This data set holds 8 crystals of space group Ibam that contain boron with their lattice parameter b and lattice parameter c, all calculated with PBE using VASP 6.6.1.

```
crystal     b (Å)  c (Å)
Nd2CrB4    10.730  5.385
Tb2VB4     10.049  5.239
Y2MnB2C2    9.786  5.238
Er2MnB4    10.111  5.164
Sm2NiB2C2  10.441  5.145
Lu2FeB2C2   9.645  5.044
Tm2CoB4    10.431  5.041
Lu2FeB4    10.198  5.018
```

No clear connection between the lattice parameter b and the lattice parameter c appeared in these data. At the two ends of the range of lattice parameter c stood Nd2CrB4 with 5.385 Å and Lu2FeB4 with 5.018 Å. Some of the crystals listed here exist only on paper. The calculations did not establish whether each of them can be made.